Calculated mean nearest-neighbour distance and surface energy of films that contain oxygen

Here we summarize MACE-MPA-0 calculations in MACE 0.3.16 of the mean nearest-neighbour distance and surface energy for 10 films that contain oxygen.

```
crystal            crystal structure    film  mean nearest-neighbour distance (Å)  surface energy (J/m²)
MgZn3O4(010)                    Amm2  11.7 Å                                 1.94                  2.272
ZrHfO4(100)                     P2_1  10.2 Å                                 2.06                  1.388
Y2SO2(11-20)                   P-3m1   7.6 Å                                 2.30                  1.101
Li3Al2GaO6(10-10)               P31m   9.3 Å                                 1.78                  0.989
ThTi2O6(010)                    C2/m   5.7 Å                                 1.91                  0.897
AlInO3(10-10)               P6_3/mmc   5.6 Å                                 1.91                  0.753
ZnCdO2(11-20)                    R3m   5.1 Å                                 1.98                  0.704
Ba2Cu3O5(100)                   Cmmm   7.9 Å                                 2.03                  0.550
HfTiO4(100)                   Pmn2_1   5.8 Å                                 1.86                  0.375
Ba2RuO4(001)                  I4/mmm   6.8 Å                                 2.25                  0.333
```

We see no clear trend linking the mean nearest-neighbour distance to the surface energy in this set. The mean nearest-neighbour distance spans from 1.78 Å for Li3Al2GaO6(10-10) to 2.30 Å for Y2SO2(11-20).